This table holds calculated effective hole mass and band gap for 9 crystals that contain gallium, obtained with WC in GPAW. All structures had first been relaxed with PBE.

\begin{tabular}{lrrr}
\hline
crystal & structure & hole mass (mₑ) & band gap (eV) \\
\hline
Ga3InP4 & Cm & 0.20 & 0.85 \\
GaBP2 & I2\_12\_12\_1 & 0.33 & 0.86 \\
Na2LiGa3Se3S3 & P31c & 0.45 & 0.90 \\
AlGaInP3 & P3m1 & 0.22 & 0.92 \\
Sc2AlGaN4 & Cm & 0.42 & 0.96 \\
Al5GaIn6As2P10 & P1 & 0.20 & 0.98 \\
AlGaBP3 & C222\_1 & 0.31 & 1.12 \\
AlGa2InP4 & Cm & 0.26 & 1.15 \\
AlGa4P5 & Cm & 0.22 & 1.55 \\
\hline
\end{tabular}

We saw no clear link between the effective hole mass and the band gap of these crystals. For the crystals that contain aluminium, 6 in all, the mean band gap came to 1.11 eV. The others averaged 0.87 eV.

With WC, calculated band gaps tend to come out smaller than measured values.